Calculated values of density and volume per atom for 12 elemental crystals follow. Method: PBEsol. Program: unnamed code.

```
crystal  structure  density (g/cm³)  volume per atom (Å³)
Be           Pm-3m              1.5                 10.17
Os          I4/mmm             22.7                 13.94
Mo             hcp             10.2                 15.61
Al              Pm              2.8                 16.24
Au        I4_1/amd             17.6                 18.62
Se           Pm-3m              6.0                 21.74
Se            R-3m              5.6                 23.22
Ge           Im-3m              4.2                 28.65
Y            Pm-3m              4.5                 32.48
Bi           Pm-3m             10.4                 33.45
Y          diamond              3.7                 39.85
Cs            Cmce              1.7                129.15
```

In this table, the volume per atom does not follow the density in any clear way. Density follows from two quantities: the mean atomic mass and the volume per atom. Their ratio in u per Å³, times 1.6605, is the density in g/cm³.